We calculated the distance to the site's neighbours and change in volume per atom of 10 point defects in crystals that contain germanium with LDA, using VASP 6.6.1. The results are given in the table.

| crystal | crystal structure | defect | mean distance to neighbours (Å) | change in volume (%) |
|---|---|---|---|---|
| CdGeBi2 | P-4m2 | 12.5% Sn | 2.9802 | −1.2 |
| Ti4Si3Ge | Cmmm | 25% Sc | 2.8072 | 4.2 |
| MoSiGe | Pmn2_1 | 12.5% W | 2.6166 | 0.1 |
| SiGe3C | R3m | Sb-doped, cell of 40 atoms | 2.5456 | 1.8 |
| Ti3Co3Si2Ge | P-62m | 16.7% As | 2.4882 | 0.4 |
| Ge | diamond | 3.12% Al | 2.4445 | 0.2 |
| SiGe2Sn | P-4m2 | Ga-doped, cell of 32 atoms | 2.4229 | −1.6 |
| ZrGeO4 | I-4m2 | Ta-doped, cell of 30 atoms | 1.9773 | 0.8 |
| SiGeN2O | Cc | 25% Al | 1.8152 | 1.7 |
| HfNbSiGeO8 | I-4m2 | 4.17% N | 1.6700 | −0.2 |

At 4.2 %, the change in volume per atom of Ti4Si3Ge with 25% Sc is the largest in the set. The change in volume per atom of Ga-doped SiGe2Sn is the smallest, at −1.6 %. No clear relation between the distance to the site's neighbours and the change in volume per atom is apparent in these data.